The following data cover 9 films that contain fluorine. For each crystal they give the electron affinity, ionisation energy and minimum direct gap, calculated with LDA in CP2K 2026.2. The geometries used here come from an earlier relaxation with PBEsol.

| crystal | crystal structure | film | electron affinity (eV) | ionisation energy (eV) | minimum direct gap (eV) |
|---|---|---|---|---|---|
| Si3SnF(100) | – | 13 Å, H-capped, F at the surface | 6.4 | 7.101 | 0.79 |
| AgHF2(11-20) | R-3m | 5.5 Å | 4.5 | 6.218 | 1.75 |
| Cs2InAgF6(110) | Fm-3m | 12.7 Å | 4.4 | 6.304 | 1.89 |
| CsBrF(110) | I4/mmm | 12.1 Å | 3.4 | 5.827 | 2.50 |
| CdF2(110) | fluorite | 15.2 Å | 5.2 | 7.770 | 2.80 |
| KBrF6(11-20) | R-3 | 7.6 Å | 5.3 | 9.104 | 3.88 |
| CsHClF(010) | Ima2 | 6.9 Å | 2.0 | 6.864 | 4.84 |
| KF(110) | rock salt | 15.0 Å | 1.0 | 5.905 | 4.86 |
| NaTlGeF6(110) | F-43m | 8.8 Å | 2.8 | 7.929 | 5.20 |

At 6.4 eV, the electron affinity of Si3SnF(100) is the largest in the set. At 1.0 eV, that of KF(110) is the smallest. In most cases, a larger minimum direct gap goes with a smaller electron affinity. A counterexample is found in KBrF6(11-20) and Cs2InAgF6(110). With 3.88 eV against 1.89 eV, KBrF6(11-20) has the larger minimum direct gap. With 5.3 eV against 4.4 eV, its electron affinity is still larger than that of Cs2InAgF6(110).